### Record of volume per atom and formation energy for crystals of space group Pnma

This entry records the volume per atom and formation energy of 15 crystals of space group Pnma. The values came from PBE calculations run in VASP. The mean atomic mass was added from the formula and did not come from the calculations.

| crystal | mean atomic mass (u) | volume per atom (Å³) | formation energy (eV/atom) |
|---|---|---|---|
| TlAgTe | 147 | 29.0 | -0.216 |
| PtGe | 134 | 16.9 | -0.476 |
| GaAu | 133 | 18.4 | -0.237 |
| PrTb2Ni3 | 106 | 20.8 | -0.388 |
| LaTeCl | 101 | 28.7 | -1.988 |
| ErMnGe | 98 | 18.9 | -0.534 |
| SrMnZnSb2 | 90 | 26.9 | -0.382 |
| PrGaCo | 90 | 19.3 | -0.390 |
| PrMn5Sn | 76 | 16.5 | 0.040 |
| PrFe3Ni | 73 | 16.2 | 0.148 |
| LuFeSi2 | 72 | 15.2 | -0.581 |
| CrNiSi | 46 | 12.1 | -0.377 |
| Mg2Mn2AsP | 44 | 15.4 | -0.406 |
| MgNi2P | 43 | 12.8 | -0.574 |
| ScVSi | 41 | 16.6 | -0.580 |

In most cases, a crystal with a larger volume per atom also showed a higher mean atomic mass. SrMnZnSb2 and PtGe were one exception. Although SrMnZnSb2 had the larger volume per atom (26.9 Å³, against 16.9 Å³ for PtGe), its mean atomic mass of 90 u was lower than the 134 u of PtGe.

The largest volume per atom in the table was found for TlAgTe, at 29.0 Å³. The smallest volume per atom was that of CrNiSi, at 12.1 Å³. Similar volume per atom did not mean similar mean atomic mass here. For TlAgTe and LaTeCl the volume per atom was 29.0 Å³ and 28.7 Å³, while the mean atomic mass was 147 u and 101 u. For the 3 crystals that contain silicon, the mean volume per atom came to 14.6 Å³. For the remaining crystals it came to 20.0 Å³.